Basal-plane lattice thermal conductivity at 300 K, bulk modulus, minimum direct gap and basal-plane thermal expansion coefficient at 300 K of crystals that contain nitrogen

We calculate the basal-plane lattice thermal conductivity at 300 K, bulk modulus, minimum direct gap and basal-plane thermal expansion coefficient at 300 K of 10 crystals that contain nitrogen with PBEsol in VASP 6.6.1 and collect the values in the table below.

| crystal | basal-plane lattice thermal conductivity at 300 K (W/(m K)) | bulk modulus (GPa) | minimum direct gap (eV) | basal-plane thermal expansion coefficient at 300 K (×10⁻⁶/K) |
|---|---|---|---|---|
| AlBPN (P3m1) | 231.47 | 171 | 1.26 | 3 |
| InBN2 (P-4m2) | 41.77 | 219 | 0.77 | 7 |
| GaAlN2 (P4/mmm) | 26.66 | 249 | 2.20 | 9 |
| YSc2InN4 (R-3m) | 10.85 | 191 | 1.50 | 9 |
| SrCN2 (R-3m) | 9.07 | 63 | 4.17 | 13 |
| SrZn2N2 (P-3m1) | 8.77 | 122 | 0.57 | 11 |
| CdGeN2 (R-3m) | 8.65 | 189 | 0.95 | 11 |
| Y2ScAlN4 (R-3m) | 7.29 | 192 | 1.18 | 10 |
| ZnGeN2 (R-3m) | 6.73 | 215 | 1.02 | 12 |
| Sr2IN (R-3m) | 3.16 | 47 | 1.84 | 17 |

A larger basal-plane thermal expansion coefficient at 300 K tends to go with a lower basal-plane lattice thermal conductivity at 300 K. SrCN2 and Y2ScAlN4 go against this tendency: SrCN2 has the larger basal-plane thermal expansion coefficient at 300 K (13 ×10⁻⁶/K against 10 ×10⁻⁶/K), yet its basal-plane lattice thermal conductivity at 300 K is higher (9.07 W/(m K) against 7.29 W/(m K)). Of the crystals, 3 contain aluminium. Their mean basal-plane lattice thermal conductivity at 300 K is 88.47 W/(m K), compared with 12.71 W/(m K) for the rest.